We calculated the formation energy and maximum zone-centre phonon frequency without LO shift of 13 crystals of three elements. The method was SevenNet-0+D3(BJ). The program was SevenNet. The results are collected in the table below.

| crystal | structure | formation energy (eV/atom) | max. phonon at Γ, no LO shift (cm⁻¹) |
|---|---|---|---|
| LaScO3 | I4/mcm | −3.622 | 722 |
| MgZr2O5 | Cmcm | −3.220 | 690 |
| NaTaO2 | P6_3/mmc | −2.317 | 647 |
| K2HgF4 | I4/mmm | −2.202 | 396 |
| ZrHfCl8 | P2 | −1.986 | 360 |
| SnSiO4 | R-3m | −1.848 | 1136 |
| Mo4TeSe7 | Pm | −0.690 | 346 |
| MgZnTe2 | Pmn2_1 | −0.601 | 272 |
| GaIn3Se4 | Pm | −0.512 | 251 |
| NaSbS3 | R3c | −0.426 | 304 |
| HgSnSe2 | R3m | −0.202 | 200 |
| Sb4Te3S3 | C2/m | −0.193 | 224 |
| Ga2In3Sb5 | C2 | −0.052 | 184 |

The maximum zone-centre phonon frequency without LO shift is highest for SnSiO4. Its value is 1136 cm⁻¹. The maximum zone-centre phonon frequency without LO shift is lowest for Ga2In3Sb5. Its value is 184 cm⁻¹. Now compare the formation energy with the maximum zone-centre phonon frequency without LO shift. Crystals with a higher formation energy mostly have a lower maximum zone-centre phonon frequency without LO shift. This is a tendency, not a strict rule. Be careful with this trend. For SnSiO4, the formation energy is −1.848 eV/atom and the maximum zone-centre phonon frequency without LO shift is 1136 cm⁻¹. For NaTaO2, the formation energy is −2.317 eV/atom and the maximum zone-centre phonon frequency without LO shift is 647 cm⁻¹. Here the higher formation energy comes with a maximum zone-centre phonon frequency without LO shift that is higher.